Values of maximum zone-centre phonon frequency without LO shift, minimum optical phonon frequency and volume per atom for crystals of three elements

For 9 crystals of three elements, the maximum zone-centre phonon frequency without LO shift, minimum optical phonon frequency and volume per atom were computed with PET-MAD-S 1.6 using UPET 0.3.1, and the results are given in the table.

<table>
<tr><th>crystal</th><th>structure</th><th>max. phonon at Γ, no LO shift (cm⁻¹)</th><th>min. optical phonon at Γ (cm⁻¹)</th><th>volume per atom (Å³)</th></tr>
<tr><td>ZrHfN2</td><td>P-6m2</td><td>648.4</td><td>154</td><td>11.77</td></tr>
<tr><td>HfTiC2</td><td>P6_3mc</td><td>688.5</td><td>88</td><td>13.04</td></tr>
<tr><td>Ti2AlGa</td><td>Pmmm</td><td>334.5</td><td>147</td><td>15.76</td></tr>
<tr><td>CdCuAg</td><td>Imma</td><td>271.6</td><td>−39</td><td>16.70</td></tr>
<tr><td>PdPt2Se3</td><td>Cmc2_1</td><td>268.5</td><td>30</td><td>19.74</td></tr>
<tr><td>CuAu3Sn4</td><td>P2/m</td><td>190.9</td><td>37</td><td>21.90</td></tr>
<tr><td>Cd2Hg5S7</td><td>R3m</td><td>285.3</td><td>14</td><td>25.93</td></tr>
<tr><td>NaSiSn</td><td>P4/nmm</td><td>263.9</td><td>79</td><td>26.10</td></tr>
<tr><td>SrZrSb2</td><td>R-3m</td><td>183.7</td><td>100</td><td>30.28</td></tr>
</table>

Values of the volume per atom extend from 30.28 Å³ in the case of SrZrSb2 to 11.77 Å³ in the case of ZrHfN2. As a rule, though with some exceptions, the volume per atom is smaller for crystals whose maximum zone-centre phonon frequency without LO shift is higher. Against this tendency, the volume per atom of Cd2Hg5S7 is larger than that of PdPt2Se3, 25.93 Å³ as opposed to 19.74 Å³, even though Cd2Hg5S7 has the higher maximum zone-centre phonon frequency without LO shift of the two (285.3 cm⁻¹ as opposed to 268.5 cm⁻¹).

The phonon table reports imaginary frequencies as negative values, and any such value indicates that the structure is not stable in this form.